## Calculated volume per atom and minimum direct gap of crystals of space group P2_1/c

Calculated volume per atom and minimum direct gap for 14 crystals of space group P2_1/c are given in the table. The calculations used PBEsol as implemented in VASP 6.6.1. As a caveat, the calculations do not demonstrate that all of these crystals can be produced. Some of them have so far been described only on paper.

```
crystal	volume per atom (Å³)	minimum direct gap (eV)
KAgO2	15.036	0.844
CdP4	20.096	0.368
LaCuS2	19.808	1.205
Ge2O3	11.019	1.871
CaGa2As2	22.092	1.121
RuAsS	15.922	1.309
La2MgTiO6	12.040	3.237
OsSbS	18.356	1.312
MgSc2GeO6	9.973	4.420
NaCO2	11.853	3.390
SiP2O7	9.479	5.212
La2Se2O	23.838	2.079
LaYAl2O6	13.055	3.260
Na3ScF6	13.110	6.956
```

Of the crystals listed, Na3ScF6 has the largest minimum direct gap, at 6.956 eV, while CdP4 has the smallest, at 0.368 eV. The minimum direct gap and the volume per atom broadly move in opposite directions. Crystals with a larger minimum direct gap mostly have a smaller volume per atom. One departure from the trend: La2Se2O has a larger minimum direct gap than KAgO2 (2.079 eV versus 0.844 eV), while its volume per atom is larger (23.838 Å³ versus 15.036 Å³).